Below are change in volume per atom and distance to the site's neighbours of 20 point defects in crystals that contain indium. They come from MACE-MPA-0 calculations run in MACE.

| crystal | crystal structure | defect | change in volume (%) | mean distance to neighbours (Å) |
|---|---|---|---|---|
| Hf2InC | P6_3/mmc | Hg-doped, cell of 32 atoms | −0.29 | 3.22 |
| Al3In3As5P | P3m1 | Zn-doped, cell of 36 atoms | 0.54 | 2.52 |
| InNi3 | Cu3Au type | Sb-doped, cell of 32 atoms | −0.29 | 2.63 |
| YSc2InN4 | I-4m2 | 25% Ti | −2.21 | 2.22 |
| Al2In2AsN3 | Pm | Ge-doped, cell of 32 atoms | −0.06 | 2.50 |
| In2Si2O7 | Fd-3m | Pb-doped, cell of 44 atoms | 1.71 | 2.24 |
| InCuO2 | C2/m | Zn-doped, +0.75% biaxial strain in the (11-20) plane, cell of 36 atoms | −0.05 | 1.83 |
| GaInSbAs | P3m1 | 11.1% Sn | 0.01 | 2.74 |
| Al2Ga3InN6 | Cm | 25% Mn | 1.37 | 2.03 |
| Ga3InN4 | P3m1 | Fe-doped, cell of 32 atoms | 0.79 | 2.02 |
| ScGa2InO6 | R3 | 16.7% N | 2.98 | 2.10 |
| InAlSb2 | Cm | Si-doped, cell of 36 atoms | −1.54 | 3.22 |
| Sc3In2N5 | C2/m | Ti-doped, cell of 30 atoms | −2.06 | 2.20 |
| CuInS2 | I-42d | Te-doped, cell of 32 atoms | 1.03 | 2.76 |
| AlInAs2 | I-42d | 25% Pb | 1.89 | 2.78 |
| InAs | zinc blende | P-doped, cell of 32 atoms | −0.77 | 2.60 |
| Al2In2Sb3As | Pmm2 | 12.5% Ti | −0.73 | 2.72 |
| Sc3InN4 | R-3m | 6.25% C | 0.81 | 2.29 |
| In5SbP4 | I-4m2 | 12.5% S | 0.11 | 2.67 |
| YIn3N4 | Pmmm | 8.33% Pb | 1.73 | 2.44 |

In these data, the distance to the site's neighbours does not follow the change in volume per atom in any clear way. Averaged over the 3 crystals that contain oxygen, the distance to the site's neighbours is 2.06 Å. The remaining crystals give 2.56 Å.